Results for surface energy and mean nearest-neighbour distance of films that contain carbon

Calculated values of the surface energy and mean nearest-neighbour distance are reported here for 16 films that contain carbon. All calculations were carried out in UPET at the PET-OMAD-S level.

| crystal | crystal structure | film | surface energy (J/m²) | mean nearest-neighbour distance (Å) |
|---|---|---|---|---|
| Hf3C2N(001) | Immm | 19.4 Å | 4.088 | 2.2317 |
| Si3GeSnC3(11-20) | P3m1 | 6.7 Å | 1.088 | 1.9348 |
| ZrHf2C3(10-10) | P-3m1 | 11.3 Å | 3.879 | 2.2078 |
| Nb4C3(11-20) | R-3m | 7.8 Å | 3.171 | 2.1031 |
| HfTaC2(11-20) | R-3m | 8.0 Å | 3.678 | 2.1516 |
| Li2CN2(100) | I4/mmm | 5.5 Å | 0.394 | 1.5367 |
| TiVC2(110) | P4/mmm | 12.6 Å | 1.600 | 2.0516 |
| Zr3C2(0001) | R-3c | 5.4 Å | 1.987 | 2.0246 |
| Li2CO3(001) | C2/c | 11.5 Å | 0.203 | 1.4837 |
| TaWC(11-20) | P3m1 | 4.6 Å | 3.548 | 2.0796 |
| WSiC2(11-20) | R3m | 7.8 Å | 2.243 | 1.8832 |
| HfSiC2(11-20) | R3m | 4.9 Å | 1.741 | 1.9230 |
| V2CN(110) | P4/mmm | 8.3 Å | 0.993 | 1.9754 |
| ZrHfCN(110) | P4/mmm | 9.2 Å | 1.587 | 2.2142 |
| NbSiGeC(11-20) | P3m1 | 5.5 Å | 1.339 | 2.0642 |
| WMoC2(100) | Imm2 | 4.4 Å | 3.831 | 2.0699 |

Crystals with a higher surface energy tend to have a larger mean nearest-neighbour distance as well. This tendency is not followed by WSiC2(11-20) and NbSiGeC(11-20). Although WSiC2(11-20) has the higher surface energy (2.243 J/m², compared with 1.339 J/m² for NbSiGeC(11-20)), its mean nearest-neighbour distance of 1.8832 Å is smaller than the 2.0642 Å of NbSiGeC(11-20). A further exception is found for WMoC2(100) and ZrHfCN(110): the surface energy of WMoC2(100) is higher (3.831 J/m² against 1.587 J/m²), yet its mean nearest-neighbour distance is smaller (2.0699 Å against 2.2142 Å). The 3 crystals that contain tungsten have a mean surface energy of 3.207 J/m². For the others, the mean is 1.981 J/m².